For 18 crystals of space group P2/m, the volume per atom and lattice parameter b were calculated with SevenNet-l3i5+D3(BJ) using SevenNet. The values are given below.

```
crystal	volume per atom (Å³)	b (Å)
AlGaCu2O4	10.5	2.9065
Cd4SiGeO8	11.4	2.9935
ScAl2InN4	10.0	3.0455
YSc5N6	11.8	3.2161
W2Se3S	19.3	3.2491
TiPtS4	18.2	3.4688
HfTiS4	19.8	3.4874
ZrPtS4	19.4	3.5798
Hf3PtS8	20.7	3.5903
YAgH4O4	10.6	3.6084
ZrHf3S8	21.8	3.6120
Hf3SnS8	21.8	3.6147
ZrHfS4	21.9	3.6224
HfSnS4	22.1	3.6260
TaVO5	12.8	3.7197
SnSeS	24.5	3.7359
Nb2O5	14.3	3.8960
BiSbTe3	32.5	4.3236
```

In terms of lattice parameter b, BiSbTe3 comes out on top with 4.3236 Å, and AlGaCu2O4 at the bottom with 2.9065 Å. Lattice parameter b and volume per atom follow each other loosely: the crystals with a larger lattice parameter b are mostly those with a larger volume per atom. Exceptions exist, such as TaVO5 compared with Hf3PtS8. The lattice parameter b of TaVO5 (3.7197 Å) is larger than that of Hf3PtS8 (3.5903 Å), but its volume per atom (12.8 Å³) is smaller than 20.7 Å³. YAgH4O4 and Hf3SnS8 have almost the same lattice parameter b (3.6084 Å and 3.6147 Å), but clearly differ in volume per atom (10.6 Å³ and 21.8 Å³).